Using UPET 0.3.1 with PET-MAD-S 1.6, we calculated the formation energy, Poisson's ratio and shear modulus of 15 crystals of space group P-3m1. Here are the numbers. The mean atomic mass in the table comes straight from the formula, not from the calculations. One limit to keep in mind: calculations of this kind do not show whether a crystal can be made, and some of these exist only on paper.

| crystal | formation energy (eV/atom) | Poisson's ratio | shear modulus (GPa) | mean atomic mass (u) |
|---|---|---|---|---|
| AuSn2Bi | 0.00 | 0.373 | 18.2 | 161 |
| Cs4PdPtC4 | -0.15 | 0.346 | 11.6 | 88 |
| Al2AsP | -0.36 | 0.335 | 35.6 | 40 |
| LaY2Cd3 | -0.39 | 0.326 | 22.6 | 109 |
| Ru2SiGe | -0.44 | 0.266 | 118.9 | 76 |
| Sc3CuRu2 | -0.56 | 0.321 | 48.1 | 67 |
| Sc2AlRu3 | -0.60 | 0.317 | 64.3 | 70 |
| Al2GaInSe6 | -0.66 | 0.298 | 16.6 | 71 |
| Nb4Al2CN | -0.70 | 0.239 | 113.2 | 56 |
| Ti3V3Al2C4 | -0.78 | 0.174 | 129.9 | 33 |
| SrHfBr2 | -0.81 | 0.185 | 28.8 | 106 |
| Ba2Ag2BiAs | -0.86 | 0.237 | 26.3 | 129 |
| Hf2TaC3 | -1.02 | 0.217 | 162.7 | 96 |
| KTiS2 | -1.59 | 0.249 | 36.8 | 38 |
| ZrHfVN3 | -1.68 | 0.255 | 137.2 | 60 |

There is a tendency for a higher formation energy to come with a higher Poisson's ratio, with some exceptions. One exception is Ti3V3Al2C4 compared with ZrHfVN3: Ti3V3Al2C4 has the higher formation energy of the two (-0.78 eV/atom against -1.68 eV/atom), yet its Poisson's ratio is lower (0.174 against 0.255). The 3 crystals that contain hafnium have a mean Poisson's ratio of 0.219, compared with 0.290 for the others.